A table of maximum atomic spin moment, density, formation energy and mean nearest-neighbour distance for crystals that contain oxygen

For this exercise we took 10 crystals that contain oxygen and calculated their maximum atomic spin moment, density, formation energy and mean nearest-neighbour distance with PBE, using Quantum ESPRESSO. The results are in the table.

| crystal | max. spin moment of an atom (μB) | density (g/cm³) | formation energy (eV/atom) | mean nearest-neighbour distance (Å) |
|---|---|---|---|---|
| Mn3Fe2O5 (R-3m) | 4.01 | 5.64 | -1.0829 | 2.1808 |
| Sr2NbVO6 (P4/mmm) | 1.28 | 5.46 | -2.8076 | 2.1523 |
| CdCo2O3 (C2/m) | 2.36 | 7.19 | -0.6706 | 2.1209 |
| Ca2LaRuO6 (R-3) | 1.56 | 4.82 | -2.3759 | 2.0982 |
| La2AlCoO6 (P4/mmm) | 0.22 | 6.83 | -2.7075 | 2.0651 |
| Ti3WO8 (C222) | 0.28 | 5.22 | -2.7037 | 1.9557 |
| MnO2 (I4_1/amd) | 2.49 | 4.55 | -1.6101 | 1.8914 |
| AlCo2O4 (spinel) | 2.75 | 4.96 | -1.5276 | 1.8692 |
| VO2 (Imma) | 0.78 | 2.87 | -2.3881 | 1.8023 |
| V3GaO6 (R3) | 0.75 | 2.53 | -1.9323 | 1.7552 |

The largest maximum atomic spin moment in the table belonged to Mn3Fe2O5, with 4.01 μB, and the smallest to La2AlCoO6, with 0.22 μB. When we sorted the crystals by formation energy, the maximum atomic spin moment mostly rose along with it: where the formation energy was higher, the maximum atomic spin moment was usually larger too. The trend breaks for CdCo2O3 and AlCo2O4. Although the formation energy of CdCo2O3 is higher (-0.6706 eV/atom, compared with -1.5276 eV/atom for AlCo2O4), the maximum atomic spin moment of CdCo2O3 is smaller (2.36 μB, compared with 2.75 μB).